# Computed values of change in volume per atom and distance to the site's neighbours for point defects in crystals that contain hydrogen

My calculations with MACE-MPA-0+D3(BJ) in MACE gave the change in volume per atom and distance to the site's neighbours of the 12 point defects in crystals that contain hydrogen shown in the table.

```
crystal  crystal structure                                                             defect  change in volume (%)  mean distance to neighbours (Å)
Ga3P3H2                R3m                                         Ge-doped, cell of 32 atoms                 2.541                            1.539
CuH2SO5                P-1                                                              10% N                -0.319                            1.511
ScHO2               Cmc2_1                                                            12.5% N                 3.271                            1.039
InHO2               Pmn2_1                                         Zn-doped, cell of 32 atoms                -1.405                            2.170
CsCaH3                R-3m  Na-doped, −1% biaxial strain in the (111) plane, cell of 35 atoms                 0.987                            2.320
KB3H3                Fm-3m                                         Cs-doped, cell of 56 atoms                 4.005                            3.227
AlGaH6                Imma                                         Sn-doped, cell of 32 atoms                 5.933                            1.869
MgH2                rutile                                         Ga-doped, cell of 48 atoms                -0.710                            1.815
RbMgH3    cubic perovskite                                         Ba-doped, cell of 40 atoms                -0.186                            2.782
CdH2O2               P-3m1                                         Bi-doped, cell of 45 atoms                 1.309                            2.393
GaHO2                 Pnma                                                             25% Pb                12.798                            2.336
SrH4O3              Pmc2_1                                          Y-doped, cell of 32 atoms                -6.170                            2.768
```

The change in volume per atom and the distance to the site's neighbours do not seem to be related in any clear way here. Of all the crystals in the table, Cs-doped KB3H3 has the largest distance to the site's neighbours (3.227 Å) and ScHO2 with 12.5% N the smallest (1.039 Å).